**Table of maximum atomic spin moment and formation energy for crystals of three elements**

Below you find the maximum atomic spin moment and formation energy for 7 crystals of three elements. The numbers are calculated values. We used PBE+U in VASP.

| crystal | structure | max. spin moment of an atom (μB) | formation energy (eV/atom) |
|---|---|---|---|
| Mn5CuF12 | Cmmm | 4.7 | -2.77 |
| EuIr2P2 | P3_221 | 6.7 | -0.93 |
| GdFe9Ge2 | I4_1/amd | 7.0 | -0.11 |
| MnRh2O4 | spinel | 4.6 | -1.41 |
| CsMn2F5 | Imma | 4.7 | -2.90 |
| V5BO9 | Cmc2_1 | 1.9 | -2.54 |
| Gd2Ga9Rh3 | Cmcm | 6.9 | -0.69 |

Crystals with a larger maximum atomic spin moment tend to have a higher formation energy as well. Take CsMn2F5 and V5BO9. The maximum atomic spin moment of CsMn2F5 is larger, 4.7 μB against 1.9 μB. But its formation energy is lower, -2.90 eV/atom against -2.54 eV/atom. The mean formation energy is -2.36 eV/atom for the 3 crystals that contain manganese. It is -1.07 eV/atom for all the others.